Calculations with PBE+D3(BJ) in SIESTA gave the surface energy, minimum direct gap and ionisation energy listed here. The table holds 10 films that contain sulfur.

```
crystal         crystal structure   film  surface energy (J/m²)  minimum direct gap (eV)  ionisation energy (eV)
Ba2SO(11-20)                 R-3m  6.2 Å                   0.95                      1.7                   2.790
BaS2(001)                    Cmcm  6.0 Å                   0.48                      2.0                   3.678
In2CuPS2(100)               I-4m2  4.0 Å                   0.64                      0.9                   4.925
ZnHgSeS(11-20)               P3m1  6.2 Å                   0.46                      1.9                   5.915
CdHgS2(11-20)                P3m1  8.4 Å                   0.45                      1.6                   6.016
CdS(10-10)               wurtzite  7.2 Å                   0.52                      1.8                   6.042
Cd2SeS(11-20)                P3m1  4.3 Å                   0.44                      2.4                   6.115
CdZnS2(11-20)                 R3m  8.0 Å                   0.59                      2.2                   6.138
MgCdSeS(11-20)               P3m1  8.3 Å                   0.59                      2.5                   6.232
Li2SO4(100)                P2_1/c  8.1 Å                   0.49                      6.0                   7.243
```

Compare minimum direct gap and ionisation energy. In most cases, the crystal with the larger minimum direct gap also has the higher ionisation energy. The tendency does not hold for BaS2(001) and CdHgS2(11-20). The minimum direct gap is 2.0 eV for BaS2(001) and 1.6 eV for CdHgS2(11-20). The ionisation energy is 3.678 eV for BaS2(001) and 6.016 eV for CdHgS2(11-20), so lower for BaS2(001). Li2SO4(100) has the largest minimum direct gap, at 6.0 eV. In2CuPS2(100) has the smallest, at 0.9 eV.